Table of change in volume per atom and distance to the site's neighbours for cadmium-doped crystals

We calculated the change in volume per atom and distance to the site's neighbours of 11 cadmium-doped crystals with PBE in Quantum ESPRESSO. The results are collected in the table below.

| crystal | crystal structure | defect | change in volume (%) | mean distance to neighbours (Å) |
|---|---|---|---|---|
| GaInO3 | P6_3/mmc | Cd-doped, cell of 30 atoms | 3.26 | 2.1742 |
| NaAlO2 | R-3m | Cd-doped, +1.2% biaxial strain in the (0001) plane, cell of 28 atoms | 1.33 | 2.1887 |
| ZnGa2O4 | spinel | Cd-doped, cell of 28 atoms | 2.93 | 2.2192 |
| Sc3AlN4 | R-3m | Cd-doped, cell of 32 atoms | 2.98 | 2.2974 |
| NaFeO2 | C2/m | Cd-doped, cell of 32 atoms | 2.73 | 2.2980 |
| Y2GaInN4 | P-42m | Cd-doped, cell of 32 atoms | 0.11 | 2.3267 |
| Sc2GaInN4 | I4/mmm | Cd-doped, cell of 32 atoms | 2.29 | 2.3891 |
| YSc2N3 | C2/m | Cd-doped, cell of 24 atoms | 1.59 | 2.4498 |
| MgZn3Hg2S6 | Cm | Cd-doped, cell of 24 atoms | 2.18 | 2.5340 |
| MgTlH3 | cubic perovskite | Cd-doped, cell of 40 atoms | -1.62 | 2.8147 |
| Sr2TlAsI2 | P-6m2 | Cd-doped, +0.75% biaxial strain in the (0001) plane, cell of 24 atoms | 1.26 | 3.7360 |

- As a rule of thumb for this table, the larger the change in volume per atom, the smaller the distance to the site's neighbours. Not every pair of crystals follows it.
- Compare Cd-doped NaFeO2 and Cd-doped NaAlO2. Cd-doped NaFeO2 has the larger change in volume per atom, 2.73 % against 1.33 %. Its distance to the site's neighbours, however, is larger: 2.2980 Å against 2.1887 Å.
- Cd-doped MgZn3Hg2S6 and Cd-doped Y2GaInN4 break the tendency too. The change in volume per atom of Cd-doped MgZn3Hg2S6 is larger, at 2.18 % compared with 0.11 % for Cd-doped Y2GaInN4, but its distance to the site's neighbours is larger, at 2.5340 Å compared with 2.3267 Å.